## Screening of crystals of space group R-3m that contain selenium: formation energy, band gap and lattice parameter a

Calculations with optB88-vdW in CP2K 2026.2 provided the formation energy, band gap and lattice parameter a of 9 crystals of space group R-3m that contain selenium, which are presented in the following table. It should be added that the mean atomic mass follows from the formula alone and is not an outcome of the calculations.

```
crystal   formation energy (eV/atom)  mean atomic mass (u)  band gap (eV)   a (Å)
As2Te2Se                      −0.092                 96.80          0.442  4.0482
Bi4Te5Se                      −0.261                155.29          0.283  4.4522
Bi2Te2Se                      −0.338                150.43          0.198  4.4019
Pb2SeS                        −0.686                131.36          0.501  4.3586
Sc4Te5Se                      −1.367                 89.68          0.304  4.0827
Sc2TeSe                       −1.466                 74.12          0.000  4.0196
Sc2Te2Se                      −1.502                 84.82          0.314  4.0147
LaTlSe2                       −1.502                125.31          1.515  4.4213
Y2TeSe                        −1.643                 96.10          0.000  4.2171
```

For most pairs of crystals in the table, the one with the higher mean atomic mass also has the larger lattice parameter a. As2Te2Se and Sc4Te5Se go against this tendency. As2Te2Se has the higher mean atomic mass of the two (96.80 u against 89.68 u). Yet its lattice parameter a is smaller: 4.0482 Å against 4.0827 Å.